### Table: maximum gap near the Fermi level and maximum atomic spin moment of point defects in crystals that contain germanium

I've put the maximum gap near the Fermi level and maximum atomic spin moment of 17 point defects in crystals that contain germanium into the table below. The figures come from r2SCAN calculations run in VASP.

```
crystal	crystal structure	defect	max. gap near the Fermi level (eV)	max. spin moment of an atom (μB)
Hf2NiPtGe2	P-4m2	Pt-on-Hf antisite, cell of 24 atoms	0.5	0.000
BaGeB2O6	R-3	Ga-doped, cell of 70 atoms	4.8	0.077
ZrHfGe2O8	I-4	25% Ga	4.6	0.116
GeBi2O5	Cmc2_1	Bi vacancy, cell of 31 atoms	2.3	0.134
K2GeAs2	Ibam	As vacancy, cell of 29 atoms	0.5	0.161
CdGeP2	I-42d	6.25% Si	0.7	0.181
Ge2SnO6	C2/c	Bi-doped, cell of 36 atoms	2.0	0.189
Si2GeO6	C2	12.5% Ga	5.1	0.199
SiGeN2O	Cc	N vacancy (next to 2 Ge and 1 Si), cell of 29 atoms	1.3	0.296
Si3Ge3N8	P3	Al-doped, cell of 28 atoms	3.9	0.309
ZnGeN2	Pna2_1	Au-doped, cell of 32 atoms	1.0	0.357
SiGeO4	C222_1	P-doped, cell of 24 atoms	2.0	0.389
CaGe2O5	Pbam	B-doped, cell of 32 atoms	1.5	0.419
MgZnGe2O6	R3	N-doped, cell of 40 atoms	1.9	0.571
Zr3GeO8	I-42m	Ta-doped, cell of 24 atoms	3.7	0.646
MgZnGe4O10	Amm2	Ge vacancy (site 2 of 2), cell of 47 atoms	1.8	0.862
Ge3N4	P31c	V-doped, cell of 28 atoms	1.3	0.954
```

The maximum atomic spin moment ranges from 0.000 μB for the Pt-on-Hf antisite in Hf2NiPtGe2 up to 0.954 μB for V-doped Ge3N4. The maximum atomic spin moment and the maximum gap near the Fermi level seem to vary quite independently of each other in these crystals. If you take the 3 crystals that contain zinc, their mean maximum atomic spin moment comes to 0.597 μB, against 0.291 μB for the remainder.